The transverse speed of sound and volume per atom of 6 crystals of space group P-3m1 fill the table below. None of these numbers is measured. VASP computes them all with r2SCAN.

```
crystal,transverse speed of sound (km/s),volume per atom (Å³)
KTlCl2,1.4,32.13
CaMg2As2,3.5,23.29
SrCd2P2,2.7,24.02
Al2InNi3,2.9,12.97
Mg3Sb2,2.2,26.18
Hf2SeN2,2.9,14.86
```

KTlCl2 has the largest volume per atom in the table, 32.13 Å³, while Al2InNi3 has the smallest, 12.97 Å³. The table shows an opposing tendency: a higher transverse speed of sound usually goes with a smaller volume per atom. The trend does not hold for CaMg2As2 and Al2InNi3. The transverse speed of sound of CaMg2As2 (3.5 km/s) exceeds that of Al2InNi3 (2.9 km/s), while the volume per atom of CaMg2As2 (23.29 Å³) is larger than the 12.97 Å³ of Al2InNi3.